## Point defects in crystals that contain silicon: calculated distance to the site's neighbours and maximum gap near the Fermi level

Listed below are the distance to the site's neighbours and maximum gap near the Fermi level of 9 point defects in crystals that contain silicon. All values were calculated at the r2SCAN+D3(BJ)-ATM level, with the unnamed plane-wave code used throughout.

| crystal | crystal structure | defect | mean distance to neighbours (Å) | max. gap near the Fermi level (eV) |
|---|---|---|---|---|
| In2Si2O7 | Fd-3m | Ge-doped, cell of 44 atoms | 1.8787 | 2.6 |
| SiN2 | Pa-3 | W-doped, cell of 48 atoms | 2.0358 | 2.2 |
| Mg2SiO4 | P-3m1 | 25% In | 2.0233 | 4.3 |
| CuAgHgSiSe4 | I-4 | Cd-doped, cell of 32 atoms | 2.6820 | 0.3 |
| ZnCu2SiSe4 | Pmn2_1 | In-doped, cell of 32 atoms | 2.7397 | 0.5 |
| Sr3SiO | Imma | Sb-doped, cell of 40 atoms | 3.6257 | 0.4 |
| Bi2SiO5 | Cmc2_1 | Sb-doped, cell of 32 atoms | 1.9586 | 1.8 |
| SiC | P6_3mc | Bi-doped, cell of 48 atoms | 2.1363 | 2.2 |
| SiO2 | P4_2/mnm | Zn-doped, cell of 24 atoms | 1.9328 | 6.3 |

The distance to the site's neighbours ranges from 1.8787 Å for Ge-doped In2Si2O7 to 3.6257 Å for Sb-doped Sr3SiO. A larger maximum gap near the Fermi level is, in most cases, accompanied by a smaller distance to the site's neighbours. W-doped SiN2 goes against this: its maximum gap near the Fermi level is larger than that of Sb-doped Bi2SiO5 (2.2 eV against 1.8 eV), yet its distance to the site's neighbours is larger (2.0358 Å against 1.9586 Å).